## Crystals that contain gold, density and volume per atom

Table of density and volume per atom, calculated with PBEsol in GPAW, covering 12 crystals that contain gold. The mean atomic mass is not a calculated result but follows from the formula.

| crystal | structure | mean atomic mass (u) | density (g/cm³) | volume per atom (Å³) |
|---|---|---|---|---|
| InAu2Pd | P4/mmm | 154 | 14.911 | 17.13 |
| CsAuI2Cl | I4/mmm | 124 | 5.596 | 36.75 |
| Cd4AuRh | I422 | 125 | 10.537 | 19.69 |
| In2NiAuPd2 | P3m1 | 116 | 12.113 | 15.95 |
| Zn3Au3GeSn | Pm | 122 | 11.498 | 17.66 |
| K5AuAs2 | P6_3/mmc | 68 | 3.358 | 33.52 |
| NbZnAu6 | P4/mmm | 168 | 16.369 | 16.99 |
| CuAuSnBi | P3m1 | 147 | 11.212 | 21.78 |
| GaAu6Si2 | P-62m | 145 | 14.484 | 16.66 |
| K2AuAs | Cmcm | 88 | 5.051 | 28.77 |
| Cu2AuBi3 | P-3m1 | 159 | 11.837 | 22.23 |
| NiAu3Sn4 | P-3m1 | 141 | 11.201 | 20.84 |

Range of volume per atom: from 15.95 Å³ for In2NiAuPd2 up to 36.75 Å³ for CsAuI2Cl. There is a general tendency here for a larger volume per atom to go with a lower density. Cu2AuBi3 goes against this: its volume per atom is larger than that of Cd4AuRh (22.23 Å³ against 19.69 Å³), yet its density of 11.837 g/cm³ is higher than the 10.537 g/cm³ of Cd4AuRh. Density is mean atomic mass over volume per atom. Cu2AuBi3 takes up more room per atom than Cd4AuRh, but its atoms are heavier on average (159 u against 125 u), and that is why it comes out denser.